For 6 crystals of space group Cmmm that contain nickel, the mean nearest-neighbour distance and lattice parameter c were calculated with PW91 in SIESTA 5.4.2, and the results are collected in the following table. The column of mean atomic masses is derived from the formulae and does not depend on the calculations.

```
crystal   mean nearest-neighbour distance (Å)  c (Å)  mean atomic mass (u)
FeNi3                                  2.4830   2.50                 57.98
Ni3Pd                                  2.5635   2.61                 70.62
Ni3Pt                                  2.5757   2.65                 92.79
MnNiCl4                                2.4171   3.64                 42.57
Co3NiSi8                               2.3251   3.81                 38.35
NiRu3Si8                               2.4020   3.87                 48.88
```

In general, a larger mean nearest-neighbour distance is accompanied by a smaller lattice parameter c, although the relation is not strict. An exception is provided by Ni3Pt and FeNi3. The mean nearest-neighbour distance is larger for Ni3Pt, at 2.5757 Å compared with 2.4830 Å, yet the lattice parameter c of Ni3Pt is larger, at 2.65 Å compared with 2.50 Å. Of all entries, the lattice parameter c of NiRu3Si8 is the largest, with 3.87 Å. The lattice parameter c of FeNi3 is the smallest, with 2.50 Å.